Calculations with PBE in Quantum ESPRESSO 7.5 gave the band gap and effective electron mass of 9 crystals that contain oxygen, which are collected in the table. The column for mean atomic mass is obtained from the formula of each crystal and not from the calculations.

```
crystal    structure  mean atomic mass (u)  band gap (eV)  electron mass (mₑ)
LiLaSn2O6     P4/mmm                    48           1.44                 0.2
ScTaGe2O6      Fm-3m                    47           1.62                 0.3
CsLiTa2O6        R3m                    60           2.97                 1.0
SiSb2O7       P6_3/m                    38           1.84                 0.4
Mg2ScNbO6     P4/mmm                    28           1.01                 0.3
Ti3GeO8         Cmmm                    29           1.50                 0.9
Mg2ZnO3        P-3m1                    27           2.96                 0.3
HfGeO4         I-4m2                    53           2.77                 0.5
NaLiN2O6         R-3                    15           2.97                 3.0
```

In general, the effective electron mass is larger where the band gap is larger. An exception is found in Mg2ZnO3 and Ti3GeO8: the band gap of Mg2ZnO3 is larger (2.96 eV against 1.50 eV), but its effective electron mass of 0.3 mₑ is smaller than the 0.9 mₑ of Ti3GeO8.

As a rule, PBE gives band gaps below the measured ones.